**Results for films with (100) faces: density of states near the Fermi level and work function**

This table collects calculated density of states near the Fermi level and work function for 10 films with (100) faces, obtained with PBEsol in GPAW 26.7.0.

```
crystal,crystal structure,film,DOS within 0.2 eV of the Fermi level (states/eV per atom),work function (eV)
Si5Ge3C2(100),Imm2,5.2 Å,0.28,4.79
ZnAl4Ni(100),I422,15.1 Å,0.39,4.33
LaIrSi3(100),I4mm,8.5 Å,0.48,4.11
VMnO4(100),Cmmm,12.6 Å,0.48,6.27
Ti4AlSi3(100),–,"13 Å, Al at the surface",0.55,3.39
MgMn2InGe2(100),–,"8 Å, In at the surface",0.63,4.53
Ba2Bi(100),I4/mmm,10.4 Å,0.70,2.16
ZrHfAu4(100),C2/m,4.4 Å,0.95,5.06
TlNi2Se2(100),I4/mmm,7.6 Å,1.07,4.49
Fe2CoNi(100),I-4m2,3.5 Å,1.12,4.43
```

Sorting by density of states near the Fermi level gives no clear order in work function.